# Calculated density of states near the Fermi level, change in volume per atom and distance to the site's neighbours for point defects in crystals that contain nitrogen

For 13 point defects in crystals that contain nitrogen, the density of states near the Fermi level, change in volume per atom and distance to the site's neighbours were computed at the r2SCAN level with VASP 6.6.1. The table gives the results.

| crystal | crystal structure | defect | DOS within 0.4 eV of the Fermi level (states/eV per atom) | change in volume (%) | mean distance to neighbours (Å) |
|---|---|---|---|---|---|
| Ti2CN | Cmmm | 6.25% Sn | 0.288 | 2.02 | 2.1885 |
| ZrHfTi4N6 | C2/m | 16.7% C | 0.351 | 1.24 | 2.1920 |
| Ta2VN3 | P-6 | 16.7% Hf | 0.164 | 1.00 | 2.1791 |
| TiMo3CN3 | P3m1 | 5.56% B | 0.408 | 0.79 | 2.1719 |
| HfN | NiAs type | 25% Zr, −3% biaxial strain in the (0001) plane | 0.267 | 0.65 | 2.2659 |
| ZrN | rock salt | 6.25% C | 0.310 | 0.53 | 2.2808 |
| HfTiCN | R3m | 25% O | 0.303 | 0.35 | 2.2845 |
| HfMoN2 | P-6m2 | 11.1% Zr | 0.259 | 0.26 | 2.3333 |
| TiN | rock salt | Re-doped, cell of 32 atoms | 0.436 | 0.25 | 2.1640 |
| VN | NiAs type | 5.56% O | 0.304 | 0.19 | 2.0886 |
| Ta2NbN3 | P3 | Mo-doped, cell of 36 atoms | 0.151 | -0.28 | 2.0238 |
| Zr2HfN3 | P-3m1 | 8.33% Nb | 0.310 | -0.59 | 2.3277 |
| ZrTiN2 | C2/m | 25% Nb | 0.379 | -1.49 | 2.2447 |

The change in volume per atom is largest for Ti2CN with 6.25% Sn at 2.02 % and smallest for ZrTiN2 with 25% Nb at -1.49 %. Knowing the density of states near the Fermi level of a crystal here says little about its change in volume per atom. The 3 crystals that contain carbon have a mean change in volume per atom of 1.05 %, the others one of 0.18 %.